Calculations with optB88-vdW in CP2K give the lattice parameter c and density of states near the Fermi level listed below for 9 crystals of the CdI2 type.

| crystal | c (Å) | DOS within 0.2 eV of the Fermi level (states/eV per atom) |
|---|---|---|
| LiAu2 | 6.9055 | 0.26 |
| GeSe2 | 6.0916 | 0.31 |
| TaS2 | 5.9628 | 0.52 |
| TaSe2 | 6.3706 | 0.57 |
| WMo2 | 2.7495 | 0.59 |
| Hf2C | 5.3098 | 0.65 |
| Zr2C | 5.4191 | 0.72 |
| Ti2C | 4.8976 | 0.79 |
| RuSe2 | 5.4377 | 1.40 |

The table shows a tendency for the density of states near the Fermi level to be lower in crystals whose lattice parameter c is larger. One exception concerns RuSe2 and WMo2. The lattice parameter c is larger for RuSe2 (5.4377 Å) than for WMo2 (2.7495 Å), while the density of states near the Fermi level of RuSe2, at 1.40 states/eV per atom, is higher than that of WMo2, at 0.59 states/eV per atom. The density of states near the Fermi level ranges from 0.26 states/eV per atom for LiAu2 to 1.40 states/eV per atom for RuSe2.